Below are band gap, Debye temperature and Poisson's ratio for 10 crystals that contain carbon. The values come from GFN1-xTB calculations run in tblite 0.8.0.

| crystal | structure | band gap (eV) | elastic Debye temperature (K) | Poisson's ratio |
|---|---|---|---|---|
| SiC7 | P-43m | 4.644 | 1584.0 | 0.210 |
| GeC | wurtzite | 2.982 | 624.9 | 0.222 |
| Si3C5 | P-43m | 1.980 | 1152.0 | 0.222 |
| Si3PbC4 | Pmm2 | 1.787 | 636.0 | 0.239 |
| Si4SnC5 | I-4 | 2.040 | 783.6 | 0.242 |
| Ge5C3 | P-43m | 0.000 | 467.6 | 0.267 |
| Si3Ge2PbC2 | Cmm2 | 0.000 | 376.5 | 0.304 |
| Ge7C | P-43m | 0.000 | 322.1 | 0.310 |
| Si3Ge2PbC2 | P3m1 | 0.000 | 346.5 | 0.318 |
| TaSi3Ge2C2 | P3m1 | 0.000 | 294.6 | 0.379 |

The table shows a tendency: a higher Poisson's ratio goes mostly with a smaller band gap. The tendency does not always hold. For Si4SnC5, the Poisson's ratio is higher than for Si3C5 (0.242 against 0.222), and still its band gap is larger (2.040 eV against 1.980 eV).